The density and volume per atom given here for 7 crystals of space group Immm are results of PBEsol calculations run in GPAW 26.7.0.

```
crystal      density (g/cm³)  volume per atom (Å³)
Hg2SnTeSe2             8.829                25.247
Sr2Hf2SiCl5            5.209                23.512
Ag5Br2Cl3              6.276                21.313
Ca2PdO3                5.003                12.977
Zr2Hf3C5              10.371                12.457
ZrHf2C3               10.780                12.432
CrAlF5                 3.436                12.011
```

The table shows no clear relation between the density and the volume per atom. Mean atomic mass divided by volume per atom gives the density. When the mass is in u and the volume in Å³, the density in g/cm³ is this quotient times 1.6605.